Screening of crystals of space group P4/mmm: maximum zone-centre phonon frequency without LO shift and effective electron mass

Calculations with PBEsol in the unnamed code provided the maximum zone-centre phonon frequency without LO shift and effective electron mass of 8 crystals of space group P4/mmm, which are presented in the following table.

| crystal | max. phonon at Γ, no LO shift (cm⁻¹) | electron mass (mₑ) |
|---|---|---|
| ZrTi2Pb3O9 | 736.55 | 0.718 |
| Ba2Ti3SnO9 | 717.61 | 0.596 |
| Ba2CaTi3O9 | 807.41 | 0.563 |
| BaCaTi2O6 | 771.51 | 0.548 |
| Ba3ZrHf2O9 | 727.99 | 0.510 |
| SrCaZr2O6 | 801.82 | 0.494 |
| Ba2ScSbO6 | 703.92 | 0.357 |
| HfSnPb2O6 | 757.59 | 0.278 |

For the crystals listed, maximum zone-centre phonon frequency without LO shift and effective electron mass appear to be unrelated, at least in any clear way. Taking separately the 3 crystals that contain calcium, one finds a mean maximum zone-centre phonon frequency without LO shift of 793.58 cm⁻¹ for them and of 728.73 cm⁻¹ for the rest.